We calculated the Debye temperature, elastic constant C44 and Young's modulus of 12 crystals that contain oxygen at the SevenNet-l3i5 level with SevenNet. The values are listed in the table below.

```
crystal           structure  elastic Debye temperature (K)  C44 (GPa)  Young's modulus (GPa)
Ca6SiGeO2            P4/mmm                          431.0         38                   96.3
GeSnO3     cubic perovskite                          464.8         52                  173.9
ZnO               rock salt                          464.3         76                  161.3
Li2NbVO6               P4/m                          702.4         63                  214.3
Ba2HfPbO6             Fm-3m                          399.0         73                  185.5
Tl3As5O9               P31m                           83.7          2                    6.2
KBrO4                I4_1/a                          213.5          8                   20.7
ZrGeO3     cubic perovskite                          456.8         32                  145.4
CaHf2PbO6            P4/mmm                          436.4         61                  214.0
GeSnO4              P-42_1m                          590.7        100                  255.2
SrZrO3     cubic perovskite                          554.1         68                  217.4
Ba3PbO                Pm-3m                          164.1         17                   41.5
```

Across the table, the Young's modulus is highest for GeSnO4 (255.2 GPa) and lowest for Tl3As5O9 (6.2 GPa). The Young's modulus and the elastic constant C44 are positively correlated in this set, in that a higher Young's modulus usually goes together with a higher elastic constant C44. Li2NbVO6 and ZnO depart from this trend: Li2NbVO6 has the higher Young's modulus (214.3 GPa against 161.3 GPa), yet its elastic constant C44 is lower (63 GPa against 76 GPa).